This table holds the formation energy, lattice parameter a and lattice parameter b of 9 crystals of space group Ama2 that contain arsenic. The numbers come from r2SCAN calculations run in VASP 6.6.1.

| crystal | formation energy (eV/atom) | a (Å) | b (Å) |
|---|---|---|---|
| CuAg2AsS4 | -0.0984 | 8.821 | 7.866 |
| Zn2SnPbSb2As2 | -0.0972 | 8.646 | 8.687 |
| Zn2SiGeAs4 | -0.2154 | 7.983 | 7.965 |
| Zn2GeSnAs4 | -0.2059 | 8.173 | 8.150 |
| Cd2SiSnAs4 | -0.1602 | 8.515 | 8.503 |
| ZnBePb2As4 | -0.0993 | 8.227 | 8.245 |
| MgZnSn2As4 | -0.3044 | 8.422 | 8.420 |
| ZnSiAs2 | -0.2216 | 7.924 | 7.911 |
| Zn2SnPbAs4 | -0.1787 | 8.355 | 8.370 |

The lattice parameter a is largest for CuAg2AsS4 (8.821 Å) and smallest for ZnSiAs2 (7.924 Å). Crystals with a larger lattice parameter a tend to have a higher formation energy as well. Compare MgZnSn2As4 (lattice parameter an 8.422 Å, formation energy -0.3044 eV/atom) with Zn2GeSnAs4 (lattice parameter an 8.173 Å, formation energy -0.2059 eV/atom). MgZnSn2As4 has the larger lattice parameter a, yet the lower formation energy. Take the 3 crystals that contain silicon. On average, their lattice parameter a is 8.141 Å. The other crystals average 8.441 Å. Some of these crystals are known only on paper. These calculations do not tell us which ones can be made.